Crystals of three elements and their calculated Young's modulus, mean nearest-neighbour distance and minimum optical phonon frequency

Here are 16 crystals of three elements with their Young's modulus, mean nearest-neighbour distance and minimum optical phonon frequency. Every value comes from a MACE-MPA-0 calculation in MACE.

```
crystal            Young's modulus (GPa)  mean nearest-neighbour distance (Å)  min. optical phonon at Γ (cm⁻¹)
Ag2PbTe3 (Cc)                       12.2                               2.7990                               18
Y2Te2O (P-6m2)                      17.9                               2.7365                               13
Ta3Nb3In2 (Pmm2)                   126.8                               2.7069                               32
ScNbNi2 (Pm)                        85.5                               2.6164                              109
MoSiGe (Pnma)                      297.8                               2.5497                              109
LiAl2Co (Heusler)                  173.0                               2.5271                              173
Ni8Si7Ge (R3)                      164.2                               2.3639                              126
In2CS (R3m)                         38.6                               2.2792                               50
YTlO3 (R32)                        101.2                               2.2453                               92
Sn3Pb2C5 (C2)                      101.8                               2.2059                               70
ZnNiS4 (P2_1/c)                     99.5                               2.1952                               86
HfTi2C3 (I4/mmm)                   456.7                               2.1511                              172
Si5Ge3C2 (Cm)                       95.0                               2.1058                               88
Au8SO3 (P-42m)                      15.4                               2.0961                               12
Cr3WN4 (P-6m2)                     343.6                               2.0586                              102
NiP4C3 (I-42m)                      76.9                               1.9193                              138
```

The highest minimum optical phonon frequency belongs to LiAl2Co, at 173 cm⁻¹, and the lowest minimum optical phonon frequency to Au8SO3, at 12 cm⁻¹. Crystals with a higher Young's modulus tend to have a higher minimum optical phonon frequency as well, though not in every case.

Ta3Nb3In2 breaks this: its Young's modulus is higher than that of NiP4C3, 126.8 GPa against 76.9 GPa, yet its minimum optical phonon frequency is lower, 32 cm⁻¹ against 138 cm⁻¹. Sn3Pb2C5 and ScNbNi2 break the trend too: Sn3Pb2C5 has the higher Young's modulus, 101.8 GPa against 85.5 GPa, yet its minimum optical phonon frequency is lower, 70 cm⁻¹ against 109 cm⁻¹. Split the table: the 3 crystals that contain oxygen average 39 cm⁻¹ in minimum optical phonon frequency, the remaining ones 98 cm⁻¹.